**Data on density, formation energy, lattice parameter a and maximum atomic spin moment for crystals of space group P4/nmm that contain tellurium**

The table below holds the density, formation energy, lattice parameter a and maximum atomic spin moment of 6 crystals of space group P4/nmm that contain tellurium, obtained from PBEsol calculations performed in VASP.

| crystal | density (g/cm³) | formation energy (eV/atom) | a (Å) | max. spin moment of an atom (μB) |
|---|---|---|---|---|
| SmBiTe | 8.9 | -1.036 | 4.43 | 5.37 |
| VCuTeO | 7.1 | -0.810 | 3.59 | 2.00 |
| PrTaTe | 10.7 | -0.498 | 4.19 | 1.95 |
| PrSbTe | 7.6 | -1.166 | 4.31 | 1.88 |
| SmSbTe | 7.8 | -1.088 | 4.32 | 5.31 |
| SmPTe | 7.2 | -0.960 | 3.95 | 5.22 |

SmBiTe has the largest lattice parameter a in the table at 4.43 Å, while VCuTeO has the smallest at 3.59 Å. A larger lattice parameter a mostly goes with a higher density. Compared with PrTaTe, SmSbTe has a larger lattice parameter a, 4.32 Å against 4.19 Å, and nevertheless a lower density, 7.8 g/cm³ against 10.7 g/cm³.